# Results table: defect formation energy and maximum shift of a host atom of oxygen vacancies

Calculated with SevenNet-0 in SevenNet, the defect formation energy and maximum shift of a host atom of 15 oxygen vacancies are collected in the table below.

```
crystal    crystal structure                                                              defect  defect formation energy (eV)  max. shift of a host atom (Å)
Lu3GaO6                  R-3                           O vacancy (site 1 of 2), cell of 39 atoms                         6.255                           0.81
TiSn3O8                 C222                           O vacancy (site 2 of 3), cell of 35 atoms                         3.657                           0.50
Li2Si2O5                Ccc2                           O vacancy (3-fold site), cell of 35 atoms                         5.863                           0.44
Mg2SiGeO6                 R3                           O vacancy (site 2 of 2), cell of 39 atoms                         6.274                           0.34
Sc2TiSiO7                 Cm                           O vacancy (site 3 of 5), cell of 32 atoms                         5.878                           0.32
ZnO                 P4_2/mnm  O vacancy, +3% biaxial strain in the (001) plane, cell of 31 atoms                         4.459                           0.30
Mg3Zn5O8                  Pm                           O vacancy (site 3 of 8), cell of 31 atoms                         6.018                           0.27
CaTiO3      cubic perovskite                                         O vacancy, cell of 39 atoms                         4.715                           0.26
AlGaIn2O6              P-6m2                          O vacancy (next to 1 Al), cell of 29 atoms                         4.504                           0.25
Zn3CdO4                 P3m1                           O vacancy (site 2 of 4), cell of 31 atoms                         4.271                           0.24
ZrHf3O8                 Amm2                           O vacancy (site 1 of 6), cell of 23 atoms                         6.696                           0.20
HfO2                P4_2/nmc  O vacancy, −3% biaxial strain in the (001) plane, cell of 23 atoms                         6.447                           0.15
ThSO                  P4/nmm                                         O vacancy, cell of 23 atoms                         5.713                           0.14
SnO2                P4_2/mnm                                         O vacancy, cell of 23 atoms                         4.347                           0.10
MgZnGa4O8              F-43m                 O vacancy (next to 3 Ga and 1 Mg), cell of 27 atoms                         6.115                           0.10
```

Maximum shift of a host atom and defect formation energy do not appear to be related in any clear way here. The defects are neutral, and their energies are for atoms exchanged with the pure elements.